Below are r2SCAN+rVV10 values of density of states near the Fermi level and substitution energy for 12 zirconium-doped crystals, all calculated with the unnamed plane-wave code.

```
crystal   crystal structure                      defect  DOS within 0.4 eV of the Fermi level (states/eV per atom)  substitution energy (eV)
NiSi2              fluorite  Zr-doped, cell of 24 atoms                                                      0.354                      3.00
Ti3AlC2            P6_3/mmc  Zr-doped, cell of 48 atoms                                                      0.295                      0.46
FeNi3            Cu3Au type  Zr-doped, cell of 32 atoms                                                      0.568                     −0.31
Ti2Pd                I4/mmm  Zr-doped, cell of 27 atoms                                                      0.687                      0.21
CaAl2Ni3             P6/mmm  Zr-doped, cell of 36 atoms                                                      0.458                     −0.27
Sc4InN3            P6_3/mmc  Zr-doped, cell of 48 atoms                                                      0.250                      0.45
V7Co                  Im-3m  Zr-doped, cell of 32 atoms                                                      1.236                      1.47
Ta2GaC             P6_3/mmc  Zr-doped, cell of 32 atoms                                                      0.331                     −0.63
YB4                  P4/mbm  Zr-doped, cell of 40 atoms                                                      0.112                      1.09
Nb2Ni                I4/mcm  Zr-doped, cell of 24 atoms                                                      0.991                     −0.08
NaTiO2                  R3m  Zr-doped, cell of 28 atoms                                                      0.379                     −0.07
Ta5NbN6                  Cm  Zr-doped, cell of 24 atoms                                                      0.090                     −1.22
```

The substitution energy is highest for Zr-doped NiSi2, at 3.00 eV, and lowest for Zr-doped Ta5NbN6, at −1.22 eV. No clear trend connects substitution energy with density of states near the Fermi level in this set.